Calculated elastic constant C11, elastic constant C33, bulk modulus and mean nearest-neighbour distance for crystals that contain oxygen

Below you'll find elastic constant C11, elastic constant C33, bulk modulus and mean nearest-neighbour distance for 18 crystals that contain oxygen. These are calculated values. I used LAMMPS 22 Jul 2025 with rigid-ion Morse.

```
crystal               C11 (GPa)  C33 (GPa)  bulk modulus (GPa)  mean nearest-neighbour distance (Å)
Ba6SiSnO10 (I-42m)        87.67       98.5               56.65                                2.183
BaSi3GeO9 (P-6c2)        194.92      259.9              118.66                                1.698
CaZnSn2O6 (R3)           268.60      165.4              130.32                                2.051
Sr2SiO4 (I4/mmm)         162.06      210.8              132.22                                2.059
MgZnO2 (P-4m2)           203.28      152.5              135.65                                1.971
ZnSnO3 (R-3)             289.82      232.1              148.82                                2.013
Ti2MnZnO6 (R3)           310.72      239.1              151.88                                1.936
Ba4CaSn5O15 (P4/mmm)     272.85      273.9              154.66                                2.214
Mg2Zn2GeSn3O12 (R3)      305.77      244.6              157.86                                1.976
Mg4MnO5 (I4/mmm)         285.91      282.5              158.42                                2.113
Sr2ZrSnO6 (P4mm)         349.26      338.8              168.35                                2.214
SrCaTi2O6 (P4/mmm)       269.66      269.0              172.93                                2.095
Mg5Zn2O7 (R-3m)          315.76      321.2              174.22                                2.107
CaZr2ZnO6 (P4/mmm)       428.91      428.7              183.31                                2.233
NiSnO3 (R3c)             317.91      310.0              187.14                                2.024
ZnSiO3 (R3c)             406.17      308.9              189.60                                1.772
Zr2SiGeO8 (I-4m2)        477.89      429.2              244.10                                1.726
Zr4GeO10 (R-3m)          451.23      441.0              295.14                                2.130
```

- Of all these crystals, Zr4GeO10 has the highest bulk modulus and Ba6SiSnO10 the lowest. The values are 295.14 GPa and 56.65 GPa.
- Crystals with a higher elastic constant C11 mostly have a higher bulk modulus as well. It's a tendency, not a rule.
- It doesn't hold for every pair. Ti2MnZnO6 has an elastic constant C11 of 310.72 GPa and SrCaTi2O6 one of 269.66 GPa. Still, the bulk modulus of Ti2MnZnO6 (151.88 GPa) is lower than that of SrCaTi2O6 (172.93 GPa).